**Films that contain silicon: minimum direct gap and ionisation energy**

Here are 12 films that contain silicon, each with its minimum direct gap and ionisation energy. The numbers come from calculations with HSE06, run in VASP. The crystal structures were relaxed beforehand with PBEsol.

| crystal | crystal structure | film | minimum direct gap (eV) | ionisation energy (eV) |
|---|---|---|---|---|
| Mg4SiGe(11-20) | R-3m | 11.2 Å | 0.62 | 4.2 |
| Si3Ge2Sn(11-20) | P3m1 | 6.0 Å, H-capped | 2.12 | 5.2 |
| Si3F(111) | – | 9 Å, H-capped, F at the surface | 2.17 | 7.2 |
| Si3GeC2(010) | Cc | 15.2 Å | 1.04 | 5.2 |
| SiGeSn2(11-20) | R3m | 4.3 Å, H-capped | 2.62 | 5.3 |
| Si3N4(0001) | P6_3/m | 5.8 Å | 3.61 | 7.0 |
| SiGeN2O(001) | P2_1 | 9.6 Å | 4.43 | 7.4 |
| LaTaSi2O8(100) | I-4m2 | 6.9 Å | 4.82 | 8.3 |
| SiGe3F(010) | – | 13 Å, H-capped, F at the surface | 0.93 | 7.6 |
| ThSiO4(110) | – | 13 Å, O at the surface | 5.92 | 8.1 |
| Si3Ge2(110) | C2/m | 7.7 Å, H-capped | 2.35 | 5.3 |
| SiO2(100) | P4_12_12 | 5.0 Å | 7.57 | 9.9 |

There is a clear tendency here. The ionisation energy is usually higher when the minimum direct gap is larger. SiGeSn2(11-20) and SiGe3F(010) break the pattern. The minimum direct gap of SiGeSn2(11-20), 2.62 eV, is larger than the 0.93 eV of SiGe3F(010). Even so, its ionisation energy is lower: 5.3 eV against 7.6 eV. Of all the crystals here, SiO2(100) has the highest ionisation energy, at 9.9 eV. Mg4SiGe(11-20) has the lowest, at 4.2 eV.